## Crystals that contain arsenic: density and mean nearest-neighbour distance

This table holds the density and mean nearest-neighbour distance of 9 crystals that contain arsenic. The numbers come from LDA calculations run in CP2K 2026.2.

```
crystal        structure  density (g/cm³)  mean nearest-neighbour distance (Å)
In5As2P2N            R3m             5.56                                 2.44
CoNiAsI             P3m1             6.86                                 2.30
AlGa2InSb2As2         Pm             5.32                                 2.51
InBAs2              P3m1             5.77                                 2.21
Mg3As2             Pn-3m             3.18                                 2.66
CdAs                Pbca             6.80                                 2.53
AlGa5In2As8           Cm             5.32                                 2.45
CaZnAsBr             R3m             3.41                                 2.55
PbAs2O6            P-31m             6.77                                 1.92
```

As a rule, a larger mean nearest-neighbour distance comes with a lower density. There may be exceptions. Take CdAs and In5As2P2N. The mean nearest-neighbour distance of CdAs is larger (2.53 Å vs. 2.44 Å), but its density is higher (6.80 g/cm³ vs. 5.56 g/cm³). This goes against the trend. Compare CdAs and CaZnAsBr. The mean nearest-neighbour distance is nearly equal (2.53 Å and 2.55 Å). The density, however, is 6.80 g/cm³ and 3.41 g/cm³. These calculations do not show whether all of these crystals can be made. Some exist only on paper.